## Reading a table of elastic constant C44 and mean nearest-neighbour distance for crystals of space group P3m1

We calculated the elastic constant C44 and mean nearest-neighbour distance of 14 crystals of space group P3m1 with SevenNet-0+D3(BJ), running the calculations in SevenNet. The table gathers the results.

\begin{tabular}{lrr}
\hline
crystal & C44 (GPa) & mean nearest-neighbour distance (Å) \\
\hline
CdHgTeS & 4.3 & 2.62 \\
TiSnS4 & 5.7 & 2.50 \\
Ga2In2TeSe3 & 5.8 & 2.60 \\
Ga3InSe4 & 8.2 & 2.51 \\
Ga7InS8 & 8.2 & 2.37 \\
ZrTiSe2S2 & 9.6 & 2.53 \\
Mg4TeSe3 & 14.9 & 2.59 \\
Zn4TeSeS2 & 16.1 & 2.40 \\
CaInAs & 22.4 & 2.83 \\
MgZn2CdO4 & 22.6 & 2.00 \\
AlGa3In2P6 & 22.7 & 2.39 \\
YAlO3 & 54.6 & 1.99 \\
Y3ScAl4In4N12 & 86.7 & 2.21 \\
YScAlN3 & 114.6 & 2.21 \\
\hline
\end{tabular}

The largest mean nearest-neighbour distance belongs to CaInAs (2.83 Å), the smallest to YAlO3 (1.99 Å). A crystal with a larger mean nearest-neighbour distance will, more often than not, have a lower elastic constant C44. The trend breaks for CaInAs and TiSnS4: CaInAs has a larger mean nearest-neighbour distance (2.83 Å, against 2.50 Å for TiSnS4), but the elastic constant C44 of CaInAs is higher, at 22.4 GPa against 5.7 GPa.